### Calculated mean nearest-neighbour distance and work function of films with (110) faces

The calculations covered 12 films with (110) faces. They were done in GPAW with PBE. The table records the mean nearest-neighbour distance and work function for each.

<table>
<tr><th>crystal</th><th>crystal structure</th><th>film</th><th>mean nearest-neighbour distance (Å)</th><th>work function (eV)</th></tr>
<tr><td>Li9Al4(110)</td><td>P-1</td><td>4.3 Å</td><td>2.73</td><td>2.96</td></tr>
<tr><td>ScAuGe(110)</td><td>half-Heusler</td><td>8.9 Å</td><td>2.68</td><td>4.04</td></tr>
<tr><td>LiInAg2(110)</td><td>Heusler</td><td>4.7 Å</td><td>2.83</td><td>3.70</td></tr>
<tr><td>W5Si5Ge3C2(110)</td><td>–</td><td>12 Å, C at the surface</td><td>2.30</td><td>4.44</td></tr>
<tr><td>NaBi(110)</td><td>P4/mmm</td><td>9.7 Å</td><td>3.28</td><td>3.10</td></tr>
<tr><td>LiAg(110)</td><td>–</td><td>13 Å, Li at the surface</td><td>2.73</td><td>3.47</td></tr>
<tr><td>TiAl(110)</td><td>P4/mmm</td><td>10.0 Å</td><td>2.79</td><td>4.03</td></tr>
<tr><td>ZnCu(110)</td><td>–</td><td>8 Å, Cu at the surface</td><td>2.57</td><td>4.58</td></tr>
<tr><td>Nb3Ni2(110)</td><td>–</td><td>12 Å, Ni at the surface</td><td>2.56</td><td>4.14</td></tr>
<tr><td>ScHfRu2(110)</td><td>P4/mmm</td><td>6.8 Å</td><td>2.74</td><td>4.35</td></tr>
<tr><td>ScAuSn(110)</td><td>half-Heusler</td><td>9.2 Å</td><td>2.77</td><td>4.03</td></tr>
<tr><td>CoNiMo2(110)</td><td>Pmmm</td><td>8.6 Å</td><td>2.54</td><td>4.90</td></tr>
</table>

CoNiMo2(110) had the largest work function in the table, 4.90 eV. Li9Al4(110) had the smallest, 2.96 eV. Mean nearest-neighbour distance and work function tended to move in opposite directions. A larger mean nearest-neighbour distance usually came with a smaller work function. The tendency failed for TiAl(110) and Li9Al4(110). TiAl(110) had a larger mean nearest-neighbour distance (2.79 Å against 2.73 Å). But its work function of 4.03 eV was larger than the 2.96 eV of Li9Al4(110). Likewise, ScAuSn(110) did not follow the pattern when set against LiAg(110). Its mean nearest-neighbour distance was larger: 2.77 Å compared with 2.73 Å. Its work function was nevertheless larger: 4.03 eV compared with 3.47 eV. A similar mean nearest-neighbour distance did not mean a similar work function. LiAg(110) and ScHfRu2(110) had mean nearest-neighbour distance values of 2.73 Å and 2.74 Å, but work function values of 3.47 eV and 4.35 eV. The mean work function was 3.38 eV for the 3 crystals that contain lithium. It was 4.18 eV for all other crystals.